**The maximum atomic spin moment and gap between filled and empty levels of point defects in crystals that contain nitrogen**

In the table I have put together the maximum atomic spin moment and gap between filled and empty levels of 6 point defects in crystals that contain nitrogen. I calculated every value myself in VASP at the DD-RSH-CAM level. The atomic positions and cell shapes come from a relaxation that I had done before with r2SCAN.

```json
[
  {"crystal": "Si2N2O", "crystal structure": "Cmc2_1", "defect": "V-doped, cell of 40 atoms", "max. spin moment of an atom (μB)": 1.0, "gap between filled and empty levels (eV)": 5.941},
  {"crystal": "MnCN2", "crystal structure": "R-3m", "defect": "P-doped, cell of 32 atoms", "max. spin moment of an atom (μB)": 4.6, "gap between filled and empty levels (eV)": 3.299},
  {"crystal": "AlN", "crystal structure": "zinc blende", "defect": "6.25% Co", "max. spin moment of an atom (μB)": 3.2, "gap between filled and empty levels (eV)": 2.948},
  {"crystal": "Si3Ge3N8", "crystal structure": "R3", "defect": "Bi-doped, cell of 28 atoms", "max. spin moment of an atom (μB)": 0.3, "gap between filled and empty levels (eV)": 1.734},
  {"crystal": "Hf3N4", "crystal structure": "I-43d", "defect": "Cr-doped, cell of 28 atoms", "max. spin moment of an atom (μB)": 2.8, "gap between filled and empty levels (eV)": 0.349},
  {"crystal": "CuCSN", "crystal structure": "R3m", "defect": "Ni-doped, cell of 32 atoms", "max. spin moment of an atom (μB)": 1.3, "gap between filled and empty levels (eV)": 0.000}
]
```

I also checked whether the maximum atomic spin moment depends on the gap between filled and empty levels, but the values in the table show no clear link.